In this section we turn to 9 crystals that contain silicon, whose density of states near the Fermi level and Fermi velocity were calculated with optB88-vdW using VASP and are set out in the table below. The crystal structures used here had been relaxed beforehand with r2SCAN.

```
crystal	DOS within 0.2 eV of the Fermi level (states/eV per atom)	mean Fermi velocity (×10⁵ m/s)
SiGe (NiAs type)	0.367	11.2
W2SiGe (Cmmm)	0.684	6.5
LuSi (Cmcm)	0.468	5.0
YbSi (Cmcm)	0.399	4.2
Zr2SiGe (C2/m)	0.413	3.8
ZrTaSiC (R3m)	0.688	3.7
LaSi (Cmcm)	0.910	3.1
ZrMoSiC (R3m)	0.363	2.9
ThSi (P6_3/mmc)	0.296	2.8
```

As far as this set of crystals is concerned, the density of states near the Fermi level gives no clear indication of the Fermi velocity. The densities of states near the Fermi level range from 0.296 states/eV per atom for ThSi up to 0.910 states/eV per atom for LaSi. A similar density of states near the Fermi level does not imply a similar Fermi velocity, as SiGe and ZrMoSiC show: their densities of states near the Fermi level of 0.367 states/eV per atom and 0.363 states/eV per atom nearly coincide, while their Fermi velocities are 11.2 ×10⁵ m/s and 2.9 ×10⁵ m/s.